**Films with (101) faces: computed density of states near the Fermi level and work function**

Calculations with PBEsol in CP2K were carried out for 13 films with (101) faces, and the resulting density of states near the Fermi level and work function are collected in the table. Geometries were taken from a previous relaxation with r2SCAN.

\begin{tabular}{lrrrr}
\hline
crystal & crystal structure & film & DOS within 0.2 eV of the Fermi level (states/eV per atom) & work function (eV) \\
\hline
Zr4AgAu(101) & P4/mmm & 12.5 Å & 0.85 & 3.40 \\
TiNb2Mo3(101) & P4/mmm & 12.0 Å & 1.10 & 3.78 \\
Nb8Au(101) & I4/mmm & 6.4 Å & 1.13 & 3.79 \\
Zr2Rh(101) & I4/mcm & 8.4 Å & 1.26 & 3.85 \\
Zr2Ir(101) & I4/mcm & 6.4 Å & 1.17 & 3.96 \\
WMo8(101) & I4/mmm & 8.9 Å & 0.92 & 4.05 \\
Nb2Ni(101) & I4/mcm & 11.4 Å & 1.16 & 4.23 \\
Cd(101) & I4/mmm & 13.9 Å & 0.41 & 4.24 \\
BaRu2As2(101) & I4/mmm & 11.8 Å & 0.66 & 4.25 \\
BaIr2B2(101) & I4/mmm & 7.4 Å & 0.49 & 4.30 \\
Al2Cu(101) & I4/mcm & 7.5 Å & 0.34 & 4.61 \\
NiMo2(101) & I4/mcm & 3.7 Å & 1.28 & 4.63 \\
NbRh(101) & P4/mmm & 9.1 Å & 0.98 & 4.70 \\
\hline
\end{tabular}

The smallest work function is obtained for Zr4AgAu(101) (3.40 eV) and the largest work function for NbRh(101) (4.70 eV). In this set of crystals, work function and density of states near the Fermi level do not appear to be related in any clear way. Nb2Ni(101) and Cd(101) have almost the same work function (4.23 eV and 4.24 eV), but clearly differ in density of states near the Fermi level (1.16 states/eV per atom and 0.41 states/eV per atom).